# Results for crystals that contain aluminium: mean nearest-neighbour distance and density

This table gives calculated values of the mean nearest-neighbour distance and density for 17 crystals that contain aluminium. The calculations used PBE and were carried out in VASP. The mean atomic mass follows from the formula of each compound and is included for reference, not as a calculated result.

```
crystal              mean atomic mass (u)  mean nearest-neighbour distance (Å)  density (g/cm³)
AlSn3 (P4/mmm)                       95.8                                 3.15             6.30
YHfNbAl (Pmm2)                       96.8                                 3.00             7.44
AlGa2In (Pmmm)                       70.3                                 2.93             5.69
ZrHfAlAsTe2 (P-4m2)                 104.5                                 2.86             7.93
AlInSn4P2 (P-6m2)                    84.8                                 2.85             5.70
LaAlAu3Sn (P2/m)                    145.9                                 2.85            11.06
Al2W2BiSb (Amm2)                    125.4                                 2.80            11.49
Zr10Al3As3 (P-62m)                   76.1                                 2.79             6.25
AlInSe3 (R32)                        75.7                                 2.62             5.28
ScAl2P3 (P-6m2)                      32.0                                 2.55             3.10
Al3Ni2 (P4/mmm)                      39.7                                 2.53             5.03
AlAg2Ir2As (P4mm)                   117.0                                 2.52            11.19
Ga3AlAs4 (P-4m2)                     67.0                                 2.49             4.70
AlNi2Cu2 (I4/mmm)                    54.3                                 2.47             7.65
Al3Ga3As5P (P3m1)                    58.0                                 2.46             4.15
Al2GaInAsP3 (Amm2)                   50.8                                 2.42             3.71
Al2SeO2 (I4/mmm)                     33.0                                 2.14             4.33
```

- The table shows a tendency for the mean atomic mass to increase along with the density, such that crystals with a higher density mostly have a higher mean atomic mass.
- One deviation concerns AlNi2Cu2 and AlInSn4P2. The density is higher for AlNi2Cu2, at 7.65 g/cm³ against 5.70 g/cm³, but the mean atomic mass of AlNi2Cu2, 54.3 u, is lower than that of AlInSn4P2, 84.8 u.
- The lower density of AlInSn4P2 compared with AlNi2Cu2, despite its heavier atoms, follows from its greater volume per atom, 24.725 Å³ as opposed to 11.780 Å³. Density being mean atomic mass over volume per atom, the additional space more than compensates for the greater mass.
- A comparison of averages gives a mean density of 4.17 g/cm³ for the 4 crystals that contain phosphorus, against 7.26 g/cm³ for all other entries.

The volumes given by PBE are typically a little too large, and the resulting densities accordingly a little too low.